## Calculated effective electron mass, band gap, effective hole mass and density for crystals that contain aluminium

For this part of the report we calculated the effective electron mass, band gap, effective hole mass and density of 13 crystals that contain aluminium using PBE in VASP, and the results are collected in the table.

```
crystal      structure  electron mass (mₑ)  band gap (eV)  hole mass (mₑ)  density (g/cm³)
YScAlN3           I4mm               0.225            0.4            0.41            4.675
Al8In2Sb5P5         Cm               0.131            0.5            0.32            3.839
Al4SbAs2P         Amm2               0.144            0.7            0.23            3.489
AlIn7P8          P-42m               0.061            0.7            0.15            4.367
AlGaIn6P8           P1               0.079            0.7            0.19            4.299
Sr3AlAs3          Cmce               0.537            1.0            0.47            4.171
Y4Sc2AlInN8         P1               0.421            1.0            0.71            5.471
InAlN2          Pmn2_1               0.171            1.0            0.42            5.391
LuAl2GaS6           R3               0.275            1.8            0.92            4.192
YAl5N6            P2/m               0.436            2.0            0.51            4.451
LaYAl2O6         P-3m1               0.398            3.4            1.75            4.876
La5AlO9             R3               3.485            3.9            5.66            5.957
BaHfAl2O6           R3               0.428            4.3            1.31            6.692
```

Looking at the effective electron mass, the two ends are La5AlO9 (3.485 mₑ) and AlIn7P8 (0.061 mₑ). Most of the time, the crystals whose effective hole mass is larger are also the ones whose effective electron mass is larger. LaYAl2O6 and Sr3AlAs3 depart from this pattern. The effective hole mass is larger for LaYAl2O6 (1.75 mₑ) than for Sr3AlAs3 (0.47 mₑ), yet the effective electron mass of LaYAl2O6, at 0.398 mₑ, is smaller than the 0.537 mₑ found for Sr3AlAs3. We split the table into the 3 crystals that contain oxygen and the others. The mean effective electron mass is 1.437 mₑ for the first group and 0.248 mₑ for the second.

The band gaps here come from PBE, which usually gives values smaller than measured ones.